# Outward shift of the neighbours and maximum shift of a host atom across point defects in crystals that contain tellurium, computed values

The table below lists the outward shift of the neighbours and maximum shift of a host atom of 15 point defects in crystals that contain tellurium, all calculated with PET-OMAD-S in UPET 0.3.1.

```
crystal    crystal structure                                                              defect  mean outward shift of neighbours (Å)  max. shift of a host atom (Å)
Cd2TeSe                 P3m1                                 Te-on-Se antisite, cell of 36 atoms                                  0.13                            0.2
Sb4Te3Se3               C2/m         Te-on-Sb antisite (next to 2 Se and 4 Te), cell of 30 atoms                                  0.02                            0.1
SnPbTeS                  R3m                                        Sn vacancy, cell of 27 atoms                                  0.05                            0.2
Pb4TeSe3               Pm-3m                                        Te vacancy, cell of 31 atoms                                 −0.18                            0.2
Pb3TeSe2                Immm                          Pb vacancy (site 2 of 2), cell of 29 atoms                                 −0.01                            0.2
Sb4Te5Se                   –         Sb vacancy (next to 1 Se and 5 Te), sheet, cell of 19 atoms                                  0.03                            1.7
ZnCd3Te4                Amm2                                 Cd-on-Zn antisite, cell of 32 atoms                                  0.14                            0.1
HgZnTe2                P-4m2                                        Zn vacancy, cell of 31 atoms                                 −0.25                            0.3
TiZnTe4                 P2/m                                        Ti vacancy, cell of 23 atoms                                  0.32                            0.6
ScBiTe2Se                  –                                 Bi vacancy, sheet, cell of 19 atoms                                  0.01                            0.6
BiSbTe3                    –  Bi-on-Te antisite (next to 2 Bi and 1 Sb), sheet, cell of 20 atoms                                 −0.08                            0.1
Zn4TeSe2S              P-42m                                  S-on-Se antisite, cell of 32 atoms                                 −0.09                            0.1
Bi2TeSe2                   –                          Se-on-Te antisite, sheet, cell of 35 atoms                                 −0.10                            0.1
Ge2TeSe                   Cm                   Te-on-Se antisite (site 2 of 3), cell of 36 atoms                                  0.08                            0.2
Pb4TeSeS2               P2/m           Pb vacancy (next to 3 S, 1 Se and 2 Te), cell of 31 atoms                                 −0.01                            0.2
```

The outward shift of the neighbours spans the range from −0.25 Å for the Zn vacancy in HgZnTe2 to 0.32 Å for the Ti vacancy in TiZnTe4. In this table the outward shift of the neighbours and the maximum shift of a host atom show no clear relation to each other.